Point defects in crystals that contain oxygen: calculated change in volume per atom and gap between filled and empty levels

Here are the change in volume per atom and gap between filled and empty levels I calculated for 12 point defects in crystals that contain oxygen, using HSE06 as implemented in the unnamed plane-wave code.

\begin{tabular}{lrrrr}
\hline
crystal & crystal structure & defect & change in volume (\%) & gap between filled and empty levels (eV) \\
\hline
BaTiO3 & Amm2 & 12.5\% Lu & -2.667 & 0.000 \\
SrTiO3 & I4/mcm & 25\% Bi & 1.680 & 0.000 \\
Ca3SiO & Imma & 12.5\% S & 4.408 & 0.801 \\
YVO4 & I4\_1/a & P-doped, cell of 24 atoms & 6.132 & 1.570 \\
BiFeO3 & R3c & Cu-doped, cell of 40 atoms & -0.978 & 2.078 \\
Y2Si2O7 & C2/m & B-doped, cell of 33 atoms & -1.652 & 2.295 \\
NiO & R-3m & Pb-doped, cell of 28 atoms & 6.283 & 2.876 \\
BiVO4 & I4\_1/a & P-doped, cell of 24 atoms & 7.319 & 2.970 \\
Ga4GeO8 & C2/m & 6.25\% S & 5.119 & 3.135 \\
SiO2 & P4\_12\_12 & 12.5\% C & 8.418 & 3.756 \\
Li2O & Pnma & Se-doped, cell of 48 atoms & 7.874 & 6.502 \\
BeO & P4\_2/mnm & Se-doped, cell of 32 atoms & 7.601 & 6.611 \\
\hline
\end{tabular}

SiO2 with 12.5% C comes out with the largest change in volume per atom in the table (8.418 %), and BaTiO3 with 12.5% Lu with the smallest change in volume per atom (-2.667 %). The gap between filled and empty levels and the change in volume per atom broadly go together here, so that a larger gap between filled and empty levels usually comes with a larger change in volume per atom. B-doped Y2Si2O7 and Ca3SiO with 12.5% S go against the trend. With a gap between filled and empty levels of 2.295 eV, B-doped Y2Si2O7 lies above Ca3SiO with 12.5% S at 0.801 eV, while its change in volume per atom is smaller, at -1.652 % against 4.408 %.